**Calculated formation energy, transverse speed of sound and longitudinal speed of sound of crystals that contain aluminium**

For 11 crystals that contain aluminium, we calculated the formation energy, transverse speed of sound and longitudinal speed of sound with PET-OMat-S as implemented in UPET.

```
crystal              formation energy (eV/atom)  transverse speed of sound (km/s)  longitudinal speed of sound (km/s)
AlIn6Sb4P3 (R3m)                        -0.1208                             2.114                                 3.9
AlIn4Sb2P3 (R3m)                        -0.1436                             2.243                                 4.1
BaAl2 (cubic Laves)                     -0.1988                             3.049                                 4.8
Ti4AlSi4Ge3 (C2)                        -0.4541                             4.104                                 6.8
Sc4AlN5 (C2/m)                          -1.7674                             5.857                                 9.7
Al3Bi2As (P3m1)                         -0.0307                             2.220                                 3.9
YAl2InN4 (P-42m)                        -0.9595                             3.504                                 6.8
Al4Co2CuPt (P1)                         -0.5638                             3.036                                 5.7
ScAl2InN4 (P3m1)                        -1.0385                             4.149                                 7.6
AlGa2In2As4P (Cm)                       -0.3212                             2.632                                 4.6
Al3Ga2As3N2 (Cm)                        -0.4178                             3.427                                 5.9
```

A higher formation energy generally goes with a lower longitudinal speed of sound, although not in every case. The tendency does not hold for BaAl2 and AlGa2In2As4P. Although BaAl2 has a higher formation energy, -0.1988 eV/atom compared with -0.3212 eV/atom, its longitudinal speed of sound of 4.8 km/s is higher than the 4.6 km/s of AlGa2In2As4P.